## Calculated lattice parameter a and formation energy of crystals with the zinc-blende structure that contain selenium

The table collects the calculated lattice parameter a and formation energy of 8 crystals with the zinc-blende structure that contain selenium, obtained with PET-OMAD-S as implemented in UPET 0.3.1. The mean atomic mass listed in the table is obtained from the formula alone, not from the calculations.

```
crystal	mean atomic mass (u)	a (Å)	formation energy (eV/atom)
HgSe	139.78	6.13	-0.20
LuSe	126.97	6.15	-1.18
SnSe	98.84	6.64	-0.13
CdSe	95.69	6.08	-0.57
PdSe	92.70	5.59	-0.09
ZnSe	72.18	5.64	-0.67
MgSe	51.64	5.94	-1.21
BeSe	43.99	5.13	-0.81
```

A broad positive relation between mean atomic mass and lattice parameter a is seen: the crystals with a higher mean atomic mass mostly show a larger lattice parameter a. An exception to this tendency is provided by HgSe and SnSe: HgSe has the higher mean atomic mass of the two (139.78 u against 98.84 u), yet its lattice parameter a (6.13 Å) is smaller than that of SnSe (6.64 Å). Along the series ZnSe 5.64 Å, CdSe 6.08 Å, HgSe 6.13 Å, in which one element is replaced by the next member of its group, the lattice parameter a rises at each step.